The 11 crystals of space group R3m that contain oxygen in the table below are compared by their formation energy, density and mean nearest-neighbour distance, which were computed with MACE 0.3.16 at the MACE-MPA-0 level.

```
crystal      formation energy (eV/atom)  density (g/cm³)  mean nearest-neighbour distance (Å)
TiSi3O8                         -2.9799            1.897                               1.6339
HfSi3O8                         -3.0300            2.701                               1.6441
ZrSi3O8                         -2.9625            2.073                               1.6480
Al2O3                           -3.0762            3.640                               1.8837
ZnAl3GaCdO8                     -2.4581            5.132                               1.9601
MgZn2Cu2O5                      -1.3778            4.949                               1.9791
Sc2O3                           -3.5686            3.645                               2.0692
KNbO3                           -2.6030            4.356                               2.0880
K2TaNbO6                        -2.7088            5.549                               2.1068
ScAgO2                          -2.3052            5.606                               2.1434
KNaPd4O6                        -0.8911            4.872                               2.1445
```

There is a tendency in the table for a higher density to go together with a larger mean nearest-neighbour distance, even if not every crystal fits it. When ZnAl3GaCdO8 and KNbO3 are compared, the tendency is reversed: ZnAl3GaCdO8 has the higher density, 5.132 g/cm³ against 4.356 g/cm³, yet its mean nearest-neighbour distance is smaller, 1.9601 Å against 2.0880 Å. For the series TiSi3O8 1.6339 Å, ZrSi3O8 1.6480 Å, HfSi3O8 1.6441 Å, in which a single element moves down its group, the mean nearest-neighbour distance changes irregularly rather than rising or falling throughout.